Maximum shift of a host atom and maximum gap near the Fermi level of indium interstitials

This page collects calculated maximum shift of a host atom and maximum gap near the Fermi level for 11 indium interstitials. The calculations used r2SCAN in VASP 6.6.1.

```
crystal	crystal structure	defect	max. shift of a host atom (Å)	max. gap near the Fermi level (eV)
InAlSb2	P3m1	In interstitial, cell of 37 atoms	0.1	0.856
Al5InAs5P	Cm	In interstitial, cell of 37 atoms	0.3	0.718
Ga3InAsP3	Cm	In interstitial, cell of 33 atoms	1.7	0.703
AlInS3	P6_3/mmc	In interstitial, cell of 31 atoms	1.3	0.613
AlIn5As2P4	P3m1	In interstitial, cell of 37 atoms	0.3	0.579
InAgSe2	I-42d	In interstitial, cell of 33 atoms	1.8	0.532
InP	zinc blende	In interstitial, cell of 33 atoms	0.1	0.373
AlGa3InSb5	R3m	In interstitial, cell of 31 atoms	2.6	0.364
GaInAs2	R3m	In interstitial, cell of 29 atoms	1.5	0.292
Ga3InSb4	P-43m	In interstitial, cell of 33 atoms	2.7	0.267
AlIn2P3	P3m1	In interstitial, cell of 25 atoms	2.6	0.208
```

The 4 crystals that contain gallium have a mean maximum shift of a host atom of 2.1 Å. The others average 0.9 Å. In this table, the maximum gap near the Fermi level tends to drop as the maximum shift of a host atom rises. An example against the trend: the In interstitial in Ga3InAsP3 has a maximum shift of a host atom of 1.7 Å, the In interstitial in InP one of 0.1 Å. The maximum gap near the Fermi level of the In interstitial in Ga3InAsP3 is 0.703 eV, which is larger than 0.373 eV for the In interstitial in InP.